# Longitudinal speed of sound and elastic constant C44 across a set of crystals that contain indium

Each row of the table belongs to one of 7 crystals that contain indium and gives longitudinal speed of sound and elastic constant C44, calculated with MACE-MPA-0 in MACE 0.3.16.

```json
[
  {"crystal": "Al2In3P5", "structure": "R3m", "longitudinal speed of sound (km/s)": 5.76, "C44 (GPa)": 29.39},
  {"crystal": "Cr4InCuS8", "structure": "F-43m", "longitudinal speed of sound (km/s)": 5.65, "C44 (GPa)": 40.77},
  {"crystal": "LiInSi", "structure": "half-Heusler", "longitudinal speed of sound (km/s)": 4.65, "C44 (GPa)": 29.15},
  {"crystal": "Al2GaIn3As6", "structure": "P-4m2", "longitudinal speed of sound (km/s)": 4.45, "C44 (GPa)": 37.93},
  {"crystal": "SrIn2SbP", "structure": "P6_3mc", "longitudinal speed of sound (km/s)": 3.60, "C44 (GPa)": 21.80},
  {"crystal": "SrMnIn2", "structure": "I4/mmm", "longitudinal speed of sound (km/s)": 3.07, "C44 (GPa)": 23.86},
  {"crystal": "InBi", "structure": "wurtzite", "longitudinal speed of sound (km/s)": 2.69, "C44 (GPa)": 11.53}
]
```

On the whole, the crystals with a higher elastic constant C44 are also those with a higher longitudinal speed of sound, with some exceptions. Against the trend, the longitudinal speed of sound of Cr4InCuS8 (5.65 km/s) is lower than that of Al2In3P5 (5.76 km/s), even though the elastic constant C44 of Cr4InCuS8 is higher, 40.77 GPa against 29.39 GPa. At the top of the range, Cr4InCuS8 reaches an elastic constant C44 of 40.77 GPa. At the bottom stands InBi with 11.53 GPa.